The table below lists the effective electron mass, mean nearest-neighbour distance and band gap of 9 crystals of space group Pnma. All values were calculated with PBE in VASP.

```
crystal  electron mass (mₑ)  mean nearest-neighbour distance (Å)  band gap (eV)
AgTe                    0.2                                2.813           0.34
Bi2S3                   0.3                                2.667           1.38
LaInO3                  0.5                                2.232           2.72
CdSnO3                  0.1                                2.134           0.66
La2TiO5                 2.3                                2.084           3.33
WPb2O5                  0.8                                2.058           1.71
VCdAgO4                 0.9                                1.897           1.86
ZnAl2O4                 0.3                                1.865           3.17
HfSO5                   0.9                                1.603           4.19
```

Of all the crystals in the table, AgTe has the largest mean nearest-neighbour distance, at 2.813 Å, and HfSO5 has the smallest mean nearest-neighbour distance, at 1.603 Å. Comparing any two crystals in the table, the one with the larger mean nearest-neighbour distance will usually have the smaller band gap. This is a general pattern rather than a rule without exceptions. LaInO3 does not follow this pattern. Its mean nearest-neighbour distance of 2.232 Å is larger than the 2.058 Å of WPb2O5, yet its band gap, 2.72 eV, is larger than that of WPb2O5 (1.71 eV). For La2TiO5 the mean nearest-neighbour distance is 2.084 Å, and for WPb2O5 it is 2.058 Å, which is very close. The band gap of the two is not close at all: 3.33 eV compared with 1.71 eV.